### Band gap and mean nearest-neighbour distance across sheets that contain cadmium

Here are 11 sheets that contain cadmium, each with its band gap and mean nearest-neighbour distance. The numbers come from calculations with PBE, run in VASP 6.6.1.

| crystal | band gap (eV) | mean nearest-neighbour distance (Å) |
|---|---|---|
| MgCdCl4 | 4.20 | 2.5646 |
| CdSnCl4 | 3.05 | 2.7164 |
| CdSnI4 | 1.89 | 3.0808 |
| CdSn3O4 | 1.60 | 2.1961 |
| CdHgI4 | 1.38 | 3.0417 |
| CdPO3 | 1.35 | 1.7302 |
| CdAsO3 | 0.94 | 1.8772 |
| CdPt3Se4 | 0.40 | 2.4858 |
| Cd2PCl | 0.00 | 2.5665 |
| TiCdNiTe4 | 0.00 | 2.7552 |
| CdNiO2 | 0.00 | 2.1095 |

At the top of the mean nearest-neighbour distance scale sits CdSnI4, with 3.0808 Å. At the bottom sits CdPO3, with 1.7302 Å. In this table, the mean nearest-neighbour distance and the band gap show no clear relation.